**Distance to the site's neighbours and change in volume per atom of phosphorus-doped crystals**

The table below lists the distance to the site's neighbours and change in volume per atom of 16 phosphorus-doped crystals, all calculated with PET-OMat-S in UPET 0.3.1.

```
crystal     crystal structure                                                               defect  mean distance to neighbours (Å)  change in volume (%)
NaNbO3                    R3c                                            P-doped, cell of 30 atoms                           2.4360                  4.57
SiGe2C                   P3m1                                            P-doped, cell of 36 atoms                           1.8742                 -0.01
SiSn3C4                 P-43m                                            P-doped, cell of 32 atoms                           1.8719                 -3.38
Zn2GaAgSe4              I-42m                                            P-doped, cell of 32 atoms                           2.3458                 -0.82
CaS                      R-3m   P-doped, +1.2% biaxial strain in the (111) plane, cell of 32 atoms                           2.8364                  0.48
SiO2                 P4_2/mnm                                            P-doped, cell of 24 atoms                           1.7595                 -1.71
Cd2HgTe2Se               Imm2                                            P-doped, cell of 30 atoms                           2.5129                 -2.15
GeO2                 P4_2/mnm     P-doped, −2% biaxial strain in the (001) plane, cell of 24 atoms                           2.2239                  5.51
HfCu2Se3                 C2/m                                            P-doped, cell of 24 atoms                           2.5382                 -1.73
SiGe4                   I-4m2                                            P-doped, cell of 50 atoms                           2.3886                 -0.55
Si3Ge                    P3m1  P-doped, −1.5% biaxial strain in the (0001) plane, cell of 36 atoms                           2.3424                 -0.47
PbS                 rock salt                                            P-doped, cell of 32 atoms                           2.9307                 -0.53
ScInS2               P6_3/mmc                                            P-doped, cell of 32 atoms                           2.6645                  1.52
NbB                      Cmcm                                            P-doped, cell of 28 atoms                           2.0892                  2.00
GaN               zinc blende                                            P-doped, cell of 32 atoms                           2.2340                  4.04
AgSbO3                  Fd-3m                                            P-doped, cell of 40 atoms                           1.7545                 -4.16
```

For distance to the site's neighbours, the extremes are P-doped PbS (2.9307 Å), with the largest value, and P-doped AgSbO3 (1.7545 Å), with the smallest value. There is no obvious link between distance to the site's neighbours and change in volume per atom among these crystals. A mean distance to the site's neighbours of 2.8105 Å applies to the 3 crystals that contain sulfur, against 2.1824 Å for all other entries.